## Minimum direct gaps for crystals of three elements

This page gathers minimum direct gaps for 8 crystals of three elements. None of these numbers are measured. They come from AM05 calculations run in Quantum ESPRESSO. Structure relaxation was done beforehand, using PBE. The mean atomic mass column is not computed by the method. It is fixed by the formula of each crystal.

| crystal | structure | mean atomic mass (u) | minimum direct gap (eV) |
|---|---|---|---|
| YGa2N3 | P3m1 | 45.1 | 1.3 |
| Na2Hf2O5 | P4/mmm | 53.7 | 2.5 |
| LaTaO4 | P2_1/c | 64.0 | 3.6 |
| Al4AsP3 | P-43m | 34.5 | 1.2 |
| ZrHf3O8 | P1 | 62.9 | 3.9 |
| Ba2HfO4 | I4/mmm | 73.9 | 3.7 |
| K4CdP2 | R-3m | 47.2 | 1.0 |
| PbSb2O6 | P-31m | 60.7 | 2.4 |

ZrHf3O8 comes out on top in minimum direct gap, at 3.9 eV, while K4CdP2 sits at the bottom with 1.0 eV. On the whole, a larger minimum direct gap goes with a higher mean atomic mass in this table. Expect some exceptions. An example that breaks the pattern: YGa2N3 (minimum direct gap 1.3 eV, mean atomic mass 45.1 u) and K4CdP2 (minimum direct gap 1.0 eV, mean atomic mass 47.2 u). Although the minimum direct gap of YGa2N3 is larger, its mean atomic mass is lower. Crystals that contain oxygen (5 of them) have a mean minimum direct gap of 3.2 eV, whereas the other crystals average 1.2 eV.